For 8 crystals that contain cobalt, the volume per atom and net spin moment per atom were calculated with PBE in VASP 6.6.1 and are given in the table.

| crystal | volume per atom (Å³) | net moment per atom (μB) |
|---|---|---|
| FeCoPt2 (Cmmm) | 13.78 | 1.4 |
| LiCoF4 (I4_1/amd) | 12.82 | 0.7 |
| CoNiO2 (Pmmm) | 9.33 | 0.0 |
| Mn4CrCo10Ge5 (R-3m) | 11.77 | 1.2 |
| Hf3CoAu5 (R-3) | 18.22 | 0.2 |
| CoO (rock salt) | 9.55 | 1.4 |
| YIn2Co9 (P4/mbm) | 13.71 | 1.0 |
| Zn4Co2Pt6Si3 (Cmcm) | 14.98 | 0.2 |

No clear trend links the volume per atom to the net spin moment per atom here. Hf3CoAu5 has the largest volume per atom in the set, 18.22 Å³, while CoNiO2 has the smallest volume per atom, 9.33 Å³.